### The volume per atom, elastic constant C12, elastic constant C11 and elastic constant C44 of selected crystals of two elements, as calculated

The table below collects the volume per atom, elastic constant C12, elastic constant C11 and elastic constant C44 for 7 crystals of two elements. Every value comes from a MACE-MPA-0 calculation carried out in MACE.

```
crystal               volume per atom (Å³)  C12 (GPa)  C11 (GPa)  C44 (GPa)
FeN (rock salt)                        8.5       54.4        150       56.3
TaO2 (Pa-3)                           11.0      233.0        411       54.9
Zr8O13 (R-3)                          14.6      125.6        180       40.6
Al5Ni (R-3c)                          14.7       83.8        136       16.4
Ti2Co (antifluorite)                  15.9       87.9        213        0.0
NiBi2 (P31m)                          24.8       33.9         76        9.2
CoCl2 (I-42d)                         28.7        0.7         12        5.3
```

- In general, the volume per atom runs against the elastic constant C44: where the elastic constant C44 is higher, the volume per atom is usually smaller.
- One departure from this trend is NiBi2: its elastic constant C44 of 9.2 GPa is higher than that of Ti2Co (0.0 GPa), yet its volume per atom, 24.8 Å³, is larger than the 15.9 Å³ of Ti2Co.
- The volume per atom ranges from 8.5 Å³ for FeN up to 28.7 Å³ for CoCl2.